### Films with (10-10) faces that contain arsenic: surface energy, electron affinity and minimum direct gap

This table gives calculated values of the surface energy, electron affinity and minimum direct gap for 9 films with (10-10) faces that contain arsenic. The calculations used PBEsol as implemented in VASP.

```
crystal            crystal structure    film  surface energy (J/m²)  electron affinity (eV)  minimum direct gap (eV)
AlAs(10-10)                 wurtzite  13.9 Å                   0.71                    3.96                     1.56
In6SbAs3P2(10-10)               P31m  12.9 Å                   0.52                    4.16                     0.84
Ga3As2P(10-10)                P6_3mc   3.4 Å                   0.53                    3.55                     1.76
GaAs(10-10)                 wurtzite   6.9 Å                   0.58                    3.95                     1.10
Ga5InAs6(10-10)                 P31m  12.1 Å                   0.57                    3.96                     1.12
NaSrAs(10-10)                  P-62m  13.5 Å                   0.72                    2.32                     0.47
InAs(10-10)                 wurtzite   7.4 Å                   0.46                    4.11                     0.81
In6SbAs2P3(10-10)               P31m  19.2 Å                   0.50                    4.28                     0.51
Al6SbAs5(10-10)                 P31m  18.3 Å                   0.71                    3.92                     1.36
```

The electron affinity ranges from 2.32 eV for NaSrAs(10-10) to 4.28 eV for In6SbAs2P3(10-10). Crystals with a higher surface energy tend to have a smaller electron affinity. One counterexample is AlAs(10-10), whose surface energy of 0.71 J/m² is higher than that of Ga3As2P(10-10) (0.53 J/m²), although its electron affinity, 3.96 eV, is larger than the 3.55 eV of Ga3As2P(10-10).